## Crystals that contain holmium compared by net spin moment per atom outside the frozen 4f shells and formation energy

Given: the net spin moment per atom outside the frozen 4f shells and formation energy of 10 crystals that contain holmium, as calculated with PBE+U in VASP.

| crystal | structure | net moment per atom, without frozen 4f (μB) | formation energy (eV/atom) |
|---|---|---|---|
| Ho2VPO8 | I-4m2 | 0.0 | -3.36 |
| Ho2Mn2O7 | Fd-3m | 0.5 | -2.91 |
| Ho2CoPtO6 | P2_1/c | 0.3 | -2.61 |
| BaHoFe2O5 | Pmma | 0.0 | -2.60 |
| BaHoFe4O7 | P2_1 | 0.1 | -2.27 |
| EuHo2Se3S | Pnma | 1.0 | -2.25 |
| Eu2HoRh2Ge3 | Cmcm | 1.8 | -0.73 |
| GdHo2Ga9Ni2 | Immm | 0.5 | -0.56 |
| EuHo2WB7 | Cmcm | 0.6 | -0.42 |
| Eu3Ho5Cd2Rh2 | F-43m | 1.9 | -0.34 |

Where the formation energy is higher, the net spin moment per atom outside the frozen 4f shells tends to be larger as well. Compare BaHoFe4O7 and Ho2Mn2O7: BaHoFe4O7 has the higher formation energy (-2.27 eV/atom, -2.91 eV/atom), but the smaller net spin moment per atom outside the frozen 4f shells (0.1 μB, 0.5 μB). For the 5 crystals that contain oxygen, the mean formation energy is -2.75 eV/atom. For the rest it is -0.86 eV/atom.

Whether all these crystals can be made is not shown by such calculations, and some of them exist only on paper.